Calculated densities of states near the Fermi level for crystals that contain niobium

The numbers below are calculated, not measured: densities of states near the Fermi level for 20 crystals that contain niobium, obtained with WC in FLEUR. Before these calculations, the structures had been relaxed with a different method, PBE. Keep in mind that the mean atomic mass comes from the formula, not from the calculations.

| crystal | DOS within 0.2 eV of the Fermi level (states/eV per atom) | mean atomic mass (u) |
|---|---|---|
| NbV (Cmmm) | 1.601 | 72 |
| NbP (rock salt) | 0.806 | 62 |
| NbNi3 (Pmmn) | 0.676 | 67 |
| NbW (Cmmm) | 0.665 | 138 |
| TaNb2V2N5 (R3m) | 0.640 | 54 |
| NbMo2N3 (Immm) | 0.610 | 54 |
| NbW (Imma) | 0.608 | 138 |
| Ta2NbO6 (P-3m1) | 0.546 | 61 |
| Nb3AlN4 (Pm-3m) | 0.533 | 45 |
| TaNbV3Mn (R3m) | 0.502 | 80 |
| NbWMo2 (Cmm2) | 0.483 | 117 |
| Nb3Ru2C2N3 (Amm2) | 0.431 | 55 |
| NbMoN2 (Pmm2) | 0.407 | 54 |
| Zr2NbN3 (Immm) | 0.367 | 53 |
| Hf3NbN4 (R-3m) | 0.342 | 86 |
| Hf2NbN3 (Immm) | 0.315 | 82 |
| TiNbPb2O6 (P4/mmm) | 0.256 | 65 |
| NbAl3 (I4/mmm) | 0.137 | 43 |
| NbN (WC type) | 0.116 | 53 |
| Ta2NbN3 (Cm) | 0.052 | 83 |

The density of states near the Fermi level ranges from 0.052 states/eV per atom for Ta2NbN3 up to 1.601 states/eV per atom for NbV. For these crystals, knowing the mean atomic mass doesn't tell you much about the density of states near the Fermi level. Splitting the table helps here: 3 crystals contain vanadium, with a mean density of states near the Fermi level of 0.914 states/eV per atom, while the others average 0.432 states/eV per atom.